## Calculated gap between filled and empty levels and maximum atomic spin moment for sulfur-doped crystals

For 13 sulfur-doped crystals the table gives gap between filled and empty levels and maximum atomic spin moment, each value calculated at the HSE06 level with VASP 6.6.1. Before any of this, the structures had been relaxed with a different method, PBEsol.

| crystal | crystal structure | defect | gap between filled and empty levels (eV) | max. spin moment of an atom (μB) |
|---|---|---|---|---|
| NaAgBr2 | R-3m | S-doped, cell of 28 atoms | 0.73 | 0.29 |
| CsAs4F13 | I-4 | S-doped, cell of 36 atoms | 2.05 | 0.34 |
| Cs4ZnCl6 | Im-3m | S-doped, cell of 33 atoms | 1.85 | 0.52 |
| CsCl | rock salt | S-doped, cell of 32 atoms | 1.88 | 0.51 |
| NaCrO2 | R-3m | S-doped, cell of 28 atoms | 4.28 | 2.90 |
| LiBrO4 | – | S-doped, sheet, cell of 24 atoms | 1.43 | 0.23 |
| Si3N4 | P6_3/m | S-doped, cell of 42 atoms | 0.93 | 0.04 |
| LiCl | Immm | S-doped, +1.5% biaxial strain in the (110) plane, cell of 54 atoms | 1.84 | 0.49 |
| NiO | R-3m | S-doped, cell of 28 atoms | 4.06 | 1.65 |
| GdTaO4 | C2/c | S-doped, cell of 24 atoms | 4.67 | 6.84 |
| Cs2ReCl6 | Fm-3m | S-doped, cell of 36 atoms | 1.21 | 2.60 |
| K4ZnP2 | R-3m | S-doped, cell of 28 atoms | 0.00 | 0.01 |
| Li2AlFeO4 | Pmn2_1 | S-doped, cell of 32 atoms | 3.36 | 4.15 |

If you run down the column, S-doped GdTaO4 has the largest gap between filled and empty levels at 4.67 eV, and S-doped K4ZnP2 has the smallest at 0.00 eV. There is a tendency here: where the maximum atomic spin moment is larger, the gap between filled and empty levels is usually larger too. An exception is S-doped Cs2ReCl6: its maximum atomic spin moment is larger than that of S-doped CsAs4F13 (2.60 μB against 0.34 μB), yet its gap between filled and empty levels is smaller (1.21 eV against 2.05 eV). The 5 crystals that contain oxygen have a mean gap between filled and empty levels of 3.56 eV, while the others average 1.31 eV.